Using SIESTA at the vdW-DF-C09 level, I obtained the net spin moments per atom of 7 crystals that contain iron, as listed below. I did not relax the structures again, as this had been done beforehand with PBEsol. The mean atomic mass is not a result of my calculations. It follows directly from the formula.

| crystal | mean atomic mass (u) | net moment per atom (μB) |
|---|---|---|
| Nb2MnFe (P4/mmm) | 74.15 | 0.18 |
| Li4Fe3CoS8 (R-3m) | 31.92 | 0.19 |
| FeRuBi2O6 (R3) | 67.09 | 0.39 |
| Fe2O3 (R-3c) | 31.94 | 0.40 |
| ScFe2 (cubic Laves) | 52.22 | 0.84 |
| In2Fe3 (R-3m) | 79.43 | 1.17 |
| Fe7CoNi5Pd (P4mm) | 60.70 | 1.64 |

In this table Fe7CoNi5Pd has the largest net spin moment per atom, 1.64 μB, and Nb2MnFe the smallest, 0.18 μB. In this table I find no clear relation between the net spin moment per atom and the mean atomic mass.